Each row is one of 11 crystals of three elements. The minimum direct gap and density come from calculations with HSE06+D3. The program was VASP.

```
crystal          minimum direct gap (eV)  density (g/cm³)
ZrHf4S10 (C2/m)                      1.9              5.5
Sb2Te2Se (C2/m)                      0.4              6.3
FeC5O5 (C2/c)                        4.9              1.9
Sb2TeSe2 (R-3m)                      0.9              6.1
AsOF (Cc)                            5.6              3.5
GaHgCl4 (P-1)                        4.1              3.9
Sc2Te2S (R-3m)                       1.6              4.8
Ga8Se5S3 (P3m1)                      2.1              4.5
H6C8O (P2_1)                         3.7              1.3
Te6H2C7 (P-1)                        1.2              4.3
MgSc2Se4 (R-3m)                      2.8              3.7
```

On the whole, a crystal with a higher density has a smaller minimum direct gap. This is a tendency, not a law. ZrHf4S10 and Te6H2C7 break the pattern. With 5.5 g/cm³ against 4.3 g/cm³, ZrHf4S10 has the higher density. Its minimum direct gap of 1.9 eV is larger than the 1.2 eV of Te6H2C7.

The minimum direct gap ranges from 0.4 eV for Sb2Te2Se to 5.6 eV for AsOF. 3 crystals in the table contain oxygen. Their mean minimum direct gap is 4.7 eV. The rest average 1.9 eV.